## Crystals of space group F-43m compared by mean nearest-neighbour distance and density

We ran PBEsol calculations in SIESTA 5.4.2 for 9 crystals of space group F-43m, and the table gives their mean nearest-neighbour distance and density. Unlike the other columns, the mean atomic mass comes from the formula and was not calculated.

| crystal | mean atomic mass (u) | mean nearest-neighbour distance (Å) | density (g/cm³) |
|---|---|---|---|
| Zn4TeO7 | 41.76 | 1.92 | 5.17 |
| Li2CuSn | 49.03 | 2.70 | 5.38 |
| LiMgInNi | 51.19 | 2.72 | 5.50 |
| ZnSnN2 | 53.03 | 2.05 | 6.42 |
| Li2InAg | 59.14 | 2.82 | 5.71 |
| Li2AgSn | 60.12 | 2.81 | 5.84 |
| Li2AgPb | 82.24 | 2.88 | 7.46 |
| Li2AuSn | 82.39 | 2.80 | 8.10 |
| GeSn14C | 109.16 | 2.62 | 5.70 |

The mean atomic mass and the density tend to rise together: a higher mean atomic mass usually comes with a higher density. An exception appears with GeSn14C (mean atomic mass 109.16 u, density 5.70 g/cm³) and ZnSnN2 (mean atomic mass 53.03 u, density 6.42 g/cm³): the crystal with the higher mean atomic mass, GeSn14C, has the lower density. Although the atoms of GeSn14C are heavier, it is the less dense of the two, because its volume per atom is 31.82 Å³ compared with 13.72 Å³ for ZnSnN2. The density grows steadily along Li2CuSn 5.38 g/cm³, Li2AgSn 5.84 g/cm³, Li2AuSn 8.10 g/cm³, where a single element is replaced by the next one down its group. Li2AuSn tops the table in density with 8.10 g/cm³, while Zn4TeO7 comes last with 5.17 g/cm³.